The table below lists the maximum zone-centre phonon frequency without LO shift, lattice parameter a and minimum optical phonon frequency of 6 crystals of space group Pmm2 that contain sulfur, calculated with SevenNet-0 in SevenNet.

| crystal | max. phonon at Γ, no LO shift (cm⁻¹) | a (Å) | min. optical phonon at Γ (cm⁻¹) |
|---|---|---|---|
| Ge8Te3Se3S2 | 238 | 4.0827 | -142 |
| Zn8Te3Se3S2 | 278 | 3.6559 | -102 |
| K2In2TeSO2 | 366 | 3.6203 | 12 |
| KGaSO | 409 | 3.3433 | 60 |
| Ta3NbS10 | 435 | 4.6703 | -97 |
| K2Al2TeSO2 | 591 | 3.2303 | 18 |

Of the crystals in the table, Ta3NbS10 has the largest lattice parameter a at 4.6703 Å, and K2Al2TeSO2 the smallest at 3.2303 Å. A larger lattice parameter a mostly goes together with a lower minimum optical phonon frequency in this table. Not every pair follows the trend, however. KGaSO has a larger lattice parameter a than K2Al2TeSO2, with 3.3433 Å compared with 3.2303 Å, but its minimum optical phonon frequency of 60 cm⁻¹ is higher than the 18 cm⁻¹ of K2Al2TeSO2. Negative entries in the phonon frequency table represent imaginary frequencies. Their presence means the structure is not stable in the form considered.